Point defects in crystals that contain sulfur, calculated distance to the site's neighbours and maximum gap near the Fermi level

Below are distance to the site's neighbours and maximum gap near the Fermi level of 10 point defects in crystals that contain sulfur. All values were calculated in the unnamed code with PBEsol.

```
crystal     crystal structure                                                             defect  mean distance to neighbours (Å)  max. gap near the Fermi level (eV)
ZnS                  wurtzite                                                             25% Te                           2.5520                               0.233
Pb6Te2Se3S               C2/m                                                           11.1% Cl                           3.1739                               0.352
Cd4Se3S                    Cm                                         Te-doped, cell of 32 atoms                           2.7581                               0.493
InAgS2                   Fdd2  Pb-doped, −1% biaxial strain in the (110) plane, cell of 32 atoms                           2.7961                               0.542
NbCu3S4                 P-43m                                                             25% Cl                           2.7503                               0.695
Ag4SO                   P-43m                                          N-doped, cell of 24 atoms                           1.9942                               0.758
PtGeSe2S2                   –                                  Cl-doped, sheet, cell of 36 atoms                           2.5645                               0.909
WS2                         –                                  Br-doped, sheet, cell of 36 atoms                           2.6468                               1.683
Mg7ZnS8                  Cmmm                                         Bi-doped, cell of 48 atoms                           2.7111                               1.823
RbLaS2                   R-3m                                          Y-doped, cell of 28 atoms                           2.7724                               2.466
```

The distance to the site's neighbours does not follow the maximum gap near the Fermi level in any clear way here. The distance to the site's neighbours ranges from 1.9942 Å for N-doped Ag4SO to 3.1739 Å for Pb6Te2Se3S with 11.1% Cl.